The table lists the minimum direct gap and maximum zone-centre phonon frequency without LO shift of 10 crystals of two elements, calculated with PBE+D3 in CP2K.

| crystal | structure | minimum direct gap (eV) | max. phonon at Γ, no LO shift (cm⁻¹) |
|---|---|---|---|
| SiC | R-3m | 1.9 | 893.86 |
| SiSn | R-3m | 0.5 | 440.75 |
| Li2S | antifluorite | 4.5 | 414.43 |
| PbO | P4/nmm | 2.1 | 381.92 |
| Li2Se | antifluorite | 3.6 | 377.12 |
| ZnO | zinc blende | 0.6 | 368.44 |
| InSe | P6_3/mmc | 0.3 | 224.30 |
| ZnSe | zinc blende | 1.2 | 210.57 |
| CdSe | zinc blende | 0.6 | 168.27 |
| AgCl | rock salt | 2.9 | 98.00 |

In terms of minimum direct gap, Li2S comes top with 4.5 eV and InSe bottom with 0.3 eV. Within this set, the maximum zone-centre phonon frequency without LO shift and the minimum direct gap vary largely independently of each other.